Crystals of two elements: volume per atom and density

The table below lists the volume per atom and density of 12 crystals of two elements, calculated with PET-OMat-S in UPET.

| crystal | structure | volume per atom (Å³) | density (g/cm³) |
|---|---|---|---|
| HfNi2 | I4/mmm | 14.1 | 11.62 |
| AgAu3 | C2/m | 17.9 | 16.21 |
| Li3Sc | Cu3Au type | 21.3 | 1.28 |
| SiO2 | P6_222 | 14.0 | 2.37 |
| W3O8 | Cmmm | 12.1 | 8.44 |
| ThB12 | Fm-3m | 8.4 | 5.48 |
| VPt3 | I4/mmm | 14.9 | 17.69 |
| Pt5Mo | Cm | 15.6 | 19.02 |
| Mo8N5 | P-4m2 | 11.6 | 9.23 |
| Mg3Sn | Cmmm | 23.1 | 3.44 |
| Si7Ge | Pm | 20.8 | 2.69 |
| W2Mo | Fmmm | 16.0 | 15.99 |

The highest density in the table belongs to Pt5Mo (19.02 g/cm³), whereas the lowest density is found for Li3Sc (1.28 g/cm³). Comparing the columns for density and volume per atom reveals no consistent trend. The density of a crystal follows from two quantities: the mean atomic mass and the volume per atom. Dividing the former, in u, by the latter, in Å³, and multiplying by 1.6605 yields g/cm³. A comparison of group means shows that the 3 crystals that contain molybdenum average 14.75 g/cm³ in density, and the others 7.69 g/cm³.